I calculated the distance to the site's neighbours and change in volume per atom of 16 point defects in crystals that contain titanium with rev-vdW-DF2, using VASP 6.6.1, and the values are collected below.

```
crystal     crystal structure                                                             defect  mean distance to neighbours (Å)  change in volume (%)
TiPtSe2S2                P3m1                                                           12.5% Cl                            2.518                −2.659
TiS2                CdI2 type  V-doped, +1% biaxial strain in the (0001) plane, cell of 27 atoms                            2.389                −0.371
Ti2TeSe2S                P3m1                                         Nb-doped, cell of 24 atoms                            2.686                −0.118
ZrTiSeS3                 P3m1                                         In-doped, cell of 24 atoms                            2.613                −0.118
TiTeSe                  P-6m2                                                           12.5% Nb                            2.619                 0.027
Hf2TiS6                 P-3m1                                                             25% In                            2.600                 0.215
TiPbSe3                   R3m                                                             25% Nb                            2.639                 0.260
Ti2WMoTe8                P3m1                                          P-doped, cell of 36 atoms                            2.426                 0.276
ZrTi2S6                 P-3m1                                                           4.17% Br                            2.750                 0.773
Zr2TiVS8                P-3m1                                         Cl-doped, cell of 36 atoms                            2.631                 0.887
Ti2TaMoSe8               Pmm2                                         Hf-doped, cell of 24 atoms                            2.638                 1.615
TiTaTe4                 P-3m1                                         Hf-doped, cell of 24 atoms                            2.835                 1.624
TiBr3                     R-3                                                             25% Mn                            2.624                 1.925
TiTe2               CdI2 type                   25% Bi, −1.6% biaxial strain in the (0001) plane                            2.978                 1.966
TiBrO                    Pmmn                                                           12.5% Te                            2.642                 2.904
Ti                     P6/mmm                                                           11.1% Sc                            2.902                 3.316
```

Ti with 11.1% Sc has the largest change in volume per atom in the table (3.316 %), and TiPtSe2S2 with 12.5% Cl has the smallest change in volume per atom (−2.659 %). Most crystals with a larger distance to the site's neighbours also have a larger change in volume per atom. Nb-doped Ti2TeSe2S and TiBr3 with 25% Mn go against this. Nb-doped Ti2TeSe2S has the larger distance to the site's neighbours of the two (2.686 Å against 2.624 Å), but its change in volume per atom of −0.118 % is smaller than the 1.925 % of TiBr3 with 25% Mn. In-doped ZrTiSeS3 and P-doped Ti2WMoTe8 are a further exception: In-doped ZrTiSeS3 has the larger distance to the site's neighbours (2.613 Å against 2.426 Å), yet its change in volume per atom is smaller than that of P-doped Ti2WMoTe8 (−0.118 % against 0.276 %). The mean change in volume per atom is −0.199 % for the 7 crystals that contain sulfur and 1.546 % for the remaining ones. TiPbSe3 with 25% Nb and TiBrO with 12.5% Te are almost equal in distance to the site's neighbours, at 2.639 Å and 2.642 Å. Their changes in volume per atom, 0.260 % and 2.904 %, are clearly apart.